## Table of maximum atomic spin moment and density of states near the Fermi level for point defects in crystals that contain cobalt

All values of maximum atomic spin moment and density of states near the Fermi level in this table come from PBE calculations performed with SIESTA on 11 point defects in crystals that contain cobalt. All crystal structures were relaxed beforehand with PBEsol.

| crystal | crystal structure | defect | max. spin moment of an atom (μB) | DOS within 0.4 eV of the Fermi level (states/eV per atom) |
|---|---|---|---|---|
| CoPt3Si2Ge2 | Pm | Co-on-Si antisite (6-fold site), cell of 32 atoms | 2.0 | 0.394 |
| Al3FeCo2Ni2 | I4mm | Ni vacancy, cell of 31 atoms | 2.7 | 0.555 |
| FeCoNiPt | Pmmm | Ag-doped, cell of 32 atoms | 3.0 | 0.750 |
| Fe5Co4Pt | P4/mmm | 25% Ni | 2.9 | 0.823 |
| Co2Cu | P-3m1 | Zn-doped, cell of 27 atoms | 1.6 | 0.846 |
| Fe2CoNi | P4/mmm | 25% Au | 2.6 | 0.879 |
| Co7Cu3 | Amm2 | 7.14% Ni | 1.6 | 0.891 |
| TaCo6Mo | P-6m2 | Ni-doped, cell of 24 atoms | 0.3 | 0.899 |
| CoNiPt | P3m1 | 25% Cu | 1.8 | 1.099 |
| Co2Pt3Ir | P-3m1 | 8.33% Pd | 1.9 | 1.206 |
| Co2Mo | I4_1/amd | W-doped, −1.2% biaxial strain in the (001) plane, cell of 24 atoms | 0.6 | 1.513 |

Moving to entries with a larger maximum atomic spin moment, one usually finds that the density of states near the Fermi level is lower. One deviation concerns Fe5Co4Pt with 25% Ni and the Co-on-Si antisite in CoPt3Si2Ge2, where the maximum atomic spin moment is larger for Fe5Co4Pt with 25% Ni (2.9 μB, compared with 2.0 μB for the Co-on-Si antisite in CoPt3Si2Ge2) but the density of states near the Fermi level of Fe5Co4Pt with 25% Ni (0.823 states/eV per atom) is higher than that of the Co-on-Si antisite in CoPt3Si2Ge2 (0.394 states/eV per atom). Another exception concerns Co2Pt3Ir with 8.33% Pd and Zn-doped Co2Cu: Co2Pt3Ir with 8.33% Pd has the larger maximum atomic spin moment of the two (1.9 μB versus 1.6 μB), yet its density of states near the Fermi level (1.206 states/eV per atom) is higher than that of Zn-doped Co2Cu (0.846 states/eV per atom). With 1.513 states/eV per atom, W-doped Co2Mo shows the highest density of states near the Fermi level in the table, while the lowest density of states near the Fermi level, 0.394 states/eV per atom, belongs to the Co-on-Si antisite in CoPt3Si2Ge2.